Point defects in crystals that contain nitrogen and their change in volume per atom, distance to the site's neighbours and gap between filled and empty levels

This table gives change in volume per atom, distance to the site's neighbours and gap between filled and empty levels for 13 point defects in crystals that contain nitrogen. The values are not measured. They were calculated with r2SCAN, using VASP.

```
crystal     crystal structure                      defect  change in volume (%)  mean distance to neighbours (Å)  gap between filled and empty levels (eV)
Al3InN4                    Pm                     6.25% C                   0.7                           2.0249                                     0.880
GaAl3N4                    Pm  Mg-doped, cell of 32 atoms                   1.4                           2.0412                                     0.000
Ga3PN2                     R3  Ge-doped, cell of 24 atoms                   1.0                           2.1994                                     0.000
Al2GaN3                  Pmmm  Sc-doped, cell of 48 atoms                   1.7                           2.1562                                     2.448
Al2GaInN4                 I-4  Zn-doped, cell of 32 atoms                   1.0                           2.0100                                     0.000
NaSi2N3                Cmc2_1                    16.7% Cd                   1.3                           2.5971                                     0.044
Al2InN3                  P3m1                    6.25% Pb                   2.8                           2.2033                                     0.000
GaN                 rock salt                    12.5% Co                  -2.1                           2.0716                                     0.421
LuYN2                   P-3m1                     16.7% S                   6.6                           2.7474                                     0.000
CuCSN                     R3m                    12.5% Co                  -0.4                           1.8925                                     0.000
SiGe5N8                    Pm                      20% Sb                   3.5                           2.0682                                     0.123
AlN                  wurtzite  In-doped, cell of 36 atoms                   2.5                           2.1025                                     4.336
Al3Ga2InN6                 Pm  As-doped, cell of 24 atoms                   6.6                           2.2918                                     0.319
```

In this table, the change in volume per atom and the gap between filled and empty levels show no clear relation.